## Defect formation energy, maximum shift of a host atom and outward shift of the neighbours for point defects in crystals that contain phosphorus

Here are defect formation energy, maximum shift of a host atom and outward shift of the neighbours for 6 point defects in crystals that contain phosphorus. The calculations used PBEsol and were carried out in GPAW.

| crystal | crystal structure | defect | defect formation energy (eV) | max. shift of a host atom (Å) | mean outward shift of neighbours (Å) |
|---|---|---|---|---|---|
| In2AsP | Pm | P-on-In antisite (site 6 of 6), cell of 24 atoms | 1.86 | 0.222 | -0.14 |
| AlIn3P4 | P-43m | Al-on-In antisite, cell of 32 atoms | -0.66 | 0.136 | -0.14 |
| Hf3Si3P8 | C2 | P-on-Si antisite (4-fold site), cell of 28 atoms | 0.42 | 0.119 | -0.07 |
| Ta2Nb4AsP5 | Cm | As-on-P antisite (site 2 of 5), cell of 36 atoms | 0.85 | 0.048 | 0.04 |
| MgCuP | Pnma | P-on-Cu antisite, cell of 24 atoms | 2.44 | 0.522 | 0.13 |
| MnGeP2Se6 | – | Se-on-P antisite, sheet, cell of 30 atoms | 1.29 | 0.423 | 0.21 |

The defect formation energy ranges from -0.66 eV for the Al-on-In antisite in AlIn3P4 to 2.44 eV for the P-on-Cu antisite in MgCuP. The defect formation energies mostly follow the maximum shifts of a host atom. A crystal with a larger maximum shift of a host atom usually has a higher defect formation energy. Compare the Al-on-In antisite in AlIn3P4 with the As-on-P antisite in Ta2Nb4AsP5. The maximum shift of a host atom of the Al-on-In antisite in AlIn3P4, 0.136 Å, is larger than the 0.048 Å of the As-on-P antisite in Ta2Nb4AsP5. The defect formation energy of the Al-on-In antisite in AlIn3P4, -0.66 eV, is lower than the 0.85 eV of the As-on-P antisite in Ta2Nb4AsP5. This goes against the tendency. Only neutral defects are included. The reservoir for exchanged atoms is the pure elements.